Listed below are the volume per atom, lattice parameter c, lattice parameter b and minimum direct gap of 7 crystals of space group C2/c that contain oxygen, as calculated using LAK and the VASP code.

```
crystal  volume per atom (Å³)  c (Å)   b (Å)  minimum direct gap (eV)
V2O5                    10.42   5.37  4.6806                     1.74
VPO5                    11.21   7.03  7.1051                     1.54
Ta2O5                   12.23   5.59  4.8933                     3.96
TaPO5                   12.60   7.44  7.2798                     4.28
Nb2O5                   12.61   5.68  4.9592                     3.12
NbPO5                   12.64   7.44  7.2853                     3.37
SbO2                    13.15   5.45  4.8941                     2.95
```

Among the crystals considered, NbPO5 has the largest lattice parameter b (7.2853 Å) and V2O5 the smallest (4.6806 Å). There is a tendency for the lattice parameter c to increase along with the lattice parameter b: crystals with a larger lattice parameter b mostly have a larger lattice parameter c.

Not all crystals follow this pattern. The lattice parameter b is larger for SbO2 (4.8941 Å) than for Ta2O5 (4.8933 Å), whereas the lattice parameter c of SbO2 (5.45 Å) is smaller than that of Ta2O5 (5.59 Å). Separating the 3 crystals that contain phosphorus from the others gives mean values of the lattice parameter b of 7.2234 Å and 4.8568 Å, respectively. The series VPO5 7.1051 Å, NbPO5 7.2853 Å, TaPO5 7.2798 Å shows no monotonic trend in the lattice parameter b down the group.